### Calculated longitudinal speed of sound, elastic constant C33, Debye temperature and elastic constant C11 of crystals of space group P6_3/mmc

Below, 10 crystals of space group P6_3/mmc are listed together with their longitudinal speed of sound, elastic constant C33, Debye temperature and elastic constant C11. All values were obtained from calculations with PBEsol in the unnamed code.

| crystal | longitudinal speed of sound (km/s) | C33 (GPa) | elastic Debye temperature (K) | C11 (GPa) |
|---|---|---|---|---|
| NaIn2 | 2.84 | 25 | 166 | 64.1 |
| Ba2Mn2As2O | 4.14 | 83 | 275 | 99.1 |
| Ge | 4.91 | 150 | 344 | 133.5 |
| ThHg2 | 3.18 | 105 | 188 | 156.9 |
| SrPdP | 4.72 | 106 | 293 | 159.2 |
| MnNiSn | 4.65 | 246 | 319 | 214.9 |
| Nb2Al3Pt | 6.24 | 339 | 480 | 315.2 |
| Nb2Al3Ni | 7.19 | 313 | 578 | 316.8 |
| Zr2RuN | 6.17 | 386 | 433 | 339.2 |
| Ti3GaC2 | 8.11 | 313 | 715 | 380.2 |

Among the crystals listed, Ti3GaC2 has the highest longitudinal speed of sound, at 8.11 km/s, and NaIn2 the lowest, at 2.84 km/s. In most cases, the Debye temperature is higher where the longitudinal speed of sound is higher. An exception is formed by SrPdP and MnNiSn: SrPdP has the higher longitudinal speed of sound (4.72 km/s against 4.65 km/s), yet its Debye temperature is lower (293 K against 319 K).